This table covers 10 crystals of space group P2_1/c. The columns give transverse speed of sound, volume per atom and shear modulus, calculated with PBE using VASP.

\begin{tabular}{lrrr}
\hline
crystal & transverse speed of sound (km/s) & volume per atom (Å³) & shear modulus (GPa) \\
\hline
WMoC & 3.55 & 12.59 & 162.0 \\
HfGeO4 & 3.70 & 11.18 & 106.9 \\
HfO2 & 3.15 & 11.67 & 98.8 \\
FeTeS & 3.19 & 17.30 & 70.1 \\
RuAs4 & 3.09 & 19.31 & 65.7 \\
Mg3N2O8 & 3.96 & 10.93 & 42.0 \\
TaPO & 2.05 & 14.53 & 36.4 \\
GeS2O6 & 3.07 & 13.71 & 29.5 \\
RuSb4 & 1.87 & 25.81 & 26.6 \\
HgSb4 & 1.15 & 34.49 & 8.7 \\
\hline
\end{tabular}

The volume per atom and the transverse speed of sound tend to move in opposite directions. The tendency does not hold for FeTeS and GeS2O6. FeTeS has a larger volume per atom (17.30 Å³ vs. 13.71 Å³). Its transverse speed of sound is nonetheless higher (3.19 km/s vs. 3.07 km/s). The highest transverse speed of sound belongs to Mg3N2O8. The lowest belongs to HgSb4.